### Drude plasma energy and density of states near the Fermi level of crystals that contain cobalt

Listed: Drude plasma energy and density of states near the Fermi level of 11 crystals that contain cobalt, computed with PBE in VASP.

| crystal | structure | Drude plasma energy (eV) | DOS within 0.2 eV of the Fermi level (states/eV per atom) |
|---|---|---|---|
| Co2PdPt | P4/mmm | 6.5 | 1.2 |
| CoAg | P-3m1 | 6.4 | 0.6 |
| Al3Co | P4/mmm | 6.2 | 0.5 |
| FeCo2Ni | P4mm | 6.1 | 0.8 |
| AlCo | NiAs type | 5.3 | 0.8 |
| Co2NiRh | Pmm2 | 5.1 | 1.0 |
| TaAlCo2 | P4/mmm | 5.1 | 0.7 |
| Mn2CoPd | P-6m2 | 4.8 | 0.6 |
| ZrCoRuSi2 | I-4m2 | 4.3 | 0.5 |
| TaCo3 | Cu3Au type | 4.3 | 1.0 |
| TiCoNiMo | F-43m | 3.9 | 1.3 |

For Co2PdPt and CoAg, the Drude plasma energy is nearly identical (6.5 eV, 6.4 eV), while the density of states near the Fermi level is clearly different (1.2 states/eV per atom, 0.6 states/eV per atom). No clear relation between the Drude plasma energy and the density of states near the Fermi level is seen in this table. The mean density of states near the Fermi level is 1.0 states/eV per atom for the 3 crystals that contain nickel and 0.7 states/eV per atom for all others.